We report here the distance to the site's neighbours, density of states near the Fermi level and change in volume per atom of 6 point defects in crystals that contain gallium. Each value comes from an r2SCAN+SOC calculation run in the unnamed plane-wave code.

<table>
<tr><th>crystal</th><th>crystal structure</th><th>defect</th><th>mean distance to neighbours (Å)</th><th>DOS within 0.4 eV of the Fermi level (states/eV per atom)</th><th>change in volume (%)</th></tr>
<tr><td>Ti10Ga6C</td><td>P-31m</td><td>5% Ta</td><td>2.694</td><td>0.809</td><td>0.22</td></tr>
<tr><td>GaMo2C</td><td>P6_3/mmc</td><td>Zn-doped, cell of 32 atoms</td><td>2.909</td><td>0.542</td><td>-0.27</td></tr>
<tr><td>Ba3Al3Ga2</td><td>P6_3/mmc</td><td>Cu-doped, cell of 32 atoms</td><td>2.475</td><td>0.413</td><td>-0.38</td></tr>
<tr><td>Nb2GaC</td><td>P6_3/mmc</td><td>Ge-doped, cell of 32 atoms</td><td>2.972</td><td>0.400</td><td>-0.10</td></tr>
<tr><td>BaGa6Ir</td><td>P4/mmm</td><td>La-doped, cell of 32 atoms</td><td>3.409</td><td>0.364</td><td>-1.60</td></tr>
<tr><td>Ta2GaC</td><td>P6_3/mmc</td><td>In-doped, cell of 32 atoms</td><td>2.996</td><td>0.346</td><td>1.22</td></tr>
</table>

The density of states near the Fermi level and the distance to the site's neighbours tend to move in opposite directions: a higher density of states near the Fermi level usually comes with a smaller distance to the site's neighbours. An exception is found in Ti10Ga6C with 5% Ta and Cu-doped Ba3Al3Ga2. The density of states near the Fermi level is 0.809 states/eV per atom for Ti10Ga6C with 5% Ta and 0.413 states/eV per atom for Cu-doped Ba3Al3Ga2, so Ti10Ga6C with 5% Ta has the higher density of states near the Fermi level, while its distance to the site's neighbours, 2.694 Å, is larger than that of Cu-doped Ba3Al3Ga2, 2.475 Å. The distance to the site's neighbours ranges from 2.475 Å for Cu-doped Ba3Al3Ga2 to 3.409 Å for La-doped BaGa6Ir.